**Bulk modulus and Young's modulus in crystals that contain oxygen**

For 17 crystals that contain oxygen I computed the bulk modulus and Young's modulus using rigid-ion Morse as implemented in LAMMPS 22 Jul 2025. The values are collected below. The mean atomic mass is determined by the formula and is not a computed result.

```
crystal       structure  bulk modulus (GPa)  Young's modulus (GPa)  mean atomic mass (u)
Ba3SnO5          I4/mcm                52.1                     77                  67.9
Li2SiO3          Cmc2_1                85.8                    105                  15.0
SrCaO2            P-6m2                90.6                    118                  39.9
CaZrO3              R-3               142.2                    160                  35.9
SrZn3O4            R-3m               142.9                    188                  43.5
Ba2CaSn3O9       P4/mmm               155.2                    226                  54.3
LiScO2            P-6m2               163.5                    140                  21.0
Ba2CaTi3O9       P4/mmm               166.2                    228                  40.2
BaSr2ZrTi2O9      P-3m1               168.6                    231                  42.9
Mg3Zn2O5           R-3m               176.7                    264                  28.4
CaZrO3             Imma               187.2                    243                  35.9
TiZn2SiO6        P4/mmm               188.5                    260                  30.3
Al2SiO5             P-1               205.7                    289                  20.3
TiO2             rutile               226.9                    331                  26.6
SnO2           fluorite               232.6                    261                  50.2
SiGe3Sn4O16        Immm               250.4                    337                  40.7
ZrSiGe2O8          Cmm2               283.4                    365                  32.7
```

Of all entries, ZrSiGe2O8 comes out with the highest bulk modulus (283.4 GPa), while Ba3SnO5 has the lowest (52.1 GPa). As a rule, a higher Young's modulus goes with a higher bulk modulus in this table. SrZn3O4 does not fit this: its Young's modulus is higher than that of LiScO2 (188 GPa against 140 GPa), yet its bulk modulus is lower (142.9 GPa against 163.5 GPa).